The effective hole mass and ionisation energy shown here for 6 single layers come from WC calculations run in GPAW 26.7.0. Relaxation of the structures had been done with r2SCAN in advance.

```json
[
  {"crystal": "Bi2Te3", "hole mass (mₑ)": 1.058, "ionisation energy (eV)": 5.298},
  {"crystal": "SiAs", "hole mass (mₑ)": 1.008, "ionisation energy (eV)": 5.358},
  {"crystal": "Bi2Se3", "hole mass (mₑ)": 0.972, "ionisation energy (eV)": 5.625},
  {"crystal": "GeAs", "hole mass (mₑ)": 0.757, "ionisation energy (eV)": 5.158},
  {"crystal": "W2MoTe4Se2", "hole mass (mₑ)": 0.489, "ionisation energy (eV)": 4.935},
  {"crystal": "W2MoSe2S4", "hole mass (mₑ)": 0.473, "ionisation energy (eV)": 5.631}
]
```

Of all entries, Bi2Te3 has the largest effective hole mass, at 1.058 mₑ, and W2MoSe2S4 the smallest, at 0.473 mₑ. In these data, effective hole mass and ionisation energy do not appear to be related in any clear way.